**Point defects in crystals that contain aluminium and their calculated change in volume per atom and distance to the site's neighbours**

Calculations with GFN1-xTB in tblite yielded the change in volume per atom and distance to the site's neighbours of 15 point defects in crystals that contain aluminium, which are listed below.

```
crystal        crystal structure                                           defect  change in volume (%)  mean distance to neighbours (Å)
GaAlP2                        Cm  25% Ni, +0.8% biaxial strain in the (001) plane                −1.424                             2.31
GaAlAs2                     P3m1                       Be-doped, cell of 48 atoms                −1.214                             2.35
Al2Ga3As5                     Cm                        P-doped, cell of 30 atoms                −0.433                             2.41
AlGaIn2P4                  P-4m2                                           25% Sn                −0.241                             2.59
Al3Ga3SbAs3P2               P31m                       Zn-doped, cell of 36 atoms                −0.157                             2.55
Al2GaAs3                    Immm                                           10% Si                −0.028                             2.54
AlAs                 zinc blende                       Re-doped, cell of 54 atoms                 0.086                             2.41
Al2GaAsP2                   Imm2                       Mg-doped, cell of 30 atoms                 0.628                             2.51
AlGaAsP                       Pm                       Sb-doped, cell of 48 atoms                 0.880                             2.62
Al4Ga2As5P                    Cm                       Sb-doped, cell of 36 atoms                 0.900                             2.59
Al2Ga4As5N                    Pm                       Sn-doped, cell of 24 atoms                 1.039                             2.59
Al2GaInP4                     Pm                       Pb-doped, cell of 32 atoms                 1.130                             2.68
Al3As2P                     Imm2                       Ge-doped, cell of 30 atoms                 1.172                             2.59
Al3InP4                    P-4m2                       Pb-doped, cell of 32 atoms                 1.424                             2.69
AlGa2As3                    P3m1                       Hg-doped, cell of 36 atoms                 1.689                             2.70
```

In general, a larger change in volume per atom is accompanied by a larger distance to the site's neighbours. Not all crystals follow this pattern. The change in volume per atom is larger for Mg-doped Al2GaAsP2 (0.628 %) than for AlGaIn2P4 with 25% Sn (−0.241 %), whereas the distance to the site's neighbours of Mg-doped Al2GaAsP2 (2.51 Å) is smaller than that of AlGaIn2P4 with 25% Sn (2.59 Å). Ge-doped Al3As2P and Sb-doped AlGaAsP likewise do not follow the tendency. With 1.172 %, the change in volume per atom of Ge-doped Al3As2P is larger than the 0.880 % of Sb-doped AlGaAsP, but its distance to the site's neighbours (2.59 Å) is smaller than that of Sb-doped AlGaAsP (2.62 Å).